### Computed formation energy and mean nearest-neighbour distance for crystals that contain niobium

The table lists the formation energy and mean nearest-neighbour distance of 10 crystals that contain niobium, calculated with PBEsol in Quantum ESPRESSO 7.5. Unlike the calculated columns, the mean atomic mass comes from the formula.

| crystal | structure | formation energy (eV/atom) | mean atomic mass (u) | mean nearest-neighbour distance (Å) |
|---|---|---|---|---|
| Ti3Nb2N5 | R-3m | -1.6597 | 40 | 2.13 |
| Zr3NbO8 | R-3m | -3.2209 | 41 | 2.17 |
| KLiNb2S6 | R32 | -0.9519 | 42 | 2.47 |
| NaCaNbBiO6 | F-43m | -2.0275 | 46 | 2.17 |
| ZrHfNb2O8 | Pmm2 | -2.9734 | 49 | 2.05 |
| NbCrSi | P-62m | -0.5492 | 58 | 2.46 |
| TaNb3C4 | Pm-3m | -0.6581 | 63 | 2.22 |
| Nb4NiSi | P4/mcc | -0.3981 | 76 | 2.55 |
| NbMo | R-3m | 0.2692 | 94 | 2.71 |
| TaNbN | P4/nmm | -0.8451 | 96 | 2.20 |

Values of mean nearest-neighbour distance range from 2.05 Å for ZrHfNb2O8 to 2.71 Å for NbMo. A larger mean nearest-neighbour distance mostly goes with a higher formation energy, though not in every case. Compared with TaNb3C4, KLiNb2S6 has a larger mean nearest-neighbour distance (2.47 Å versus 2.22 Å) and yet a lower formation energy (-0.9519 eV/atom versus -0.6581 eV/atom).